Volume per atom and density of states near the Fermi level across a set of crystals of space group Pmmm

The 10 crystals of space group Pmmm in the following table are characterised by their volume per atom and density of states near the Fermi level, each value being the result of a calculation with PBEsol in VASP.

```
crystal      volume per atom (Å³)  DOS within 0.2 eV of the Fermi level (states/eV per atom)
Cd3SnTe2Se2                25.641                                                       0.17
CaZn2SbP                   22.155                                                       0.20
Na6CS                      26.344                                                       0.30
TaNb3C4                    10.997                                                       0.34
InCuAgPt                   15.735                                                       0.38
Lu2CoRuC2                  14.282                                                       0.51
TiAl3                      15.953                                                       0.54
Ti2NbVN4                    9.421                                                       0.55
Mg2Co3Ni3C2                10.520                                                       0.55
CoCuAgSn                   14.492                                                       0.65
```

A tendency can be seen between the two properties, in that a higher density of states near the Fermi level usually comes with a smaller volume per atom. The tendency does not hold everywhere. Compared with TaNb3C4, TiAl3 has the higher density of states near the Fermi level (0.54 states/eV per atom against 0.34 states/eV per atom) but a volume per atom that is larger, 15.953 Å³ against 10.997 Å³. Of the crystals listed, Na6CS has the largest volume per atom, 26.344 Å³, and Ti2NbVN4 the smallest, at 9.421 Å³.